# A table of crystals that contain hydrogen: density and volume per atom

For each of 13 crystals that contain hydrogen, the table gives the density and volume per atom, computed with PET-OMAD-S using the UPET 0.3.1 code.

```
crystal           density (g/cm³)  volume per atom (Å³)
NaHF2 (I4/mcm)               2.60                   9.9
HfWH2O6 (R-3)                8.54                   8.9
RbKH2 (R-3m)                 2.18                  24.2
KAgB2H8 (P3m1)               1.91                  12.8
CdPb2H6 (I4/mmm)             8.03                  12.2
BaHCl (P4/nmm)               4.30                  22.4
HgPb2H6 (I4/mmm)             9.43                  12.2
LiH (P6_3/mmc)               0.73                   9.0
RbAlH4 (I-4m2)               1.95                  16.5
ZnPb2H6 (I4/mmm)             8.20                  10.9
CaGeBH (P3m1)                4.02                  12.9
K2PdH4 (I4/mmm)              2.48                  18.0
Sr2MgH6 (P-3m1)              3.26                  11.6
```

The volume per atom and the density show no clear relation to each other here. To obtain a density, take the mean atomic mass in u, divide it by the volume per atom in Å³, and multiply by 1.6605. The answer is in g/cm³.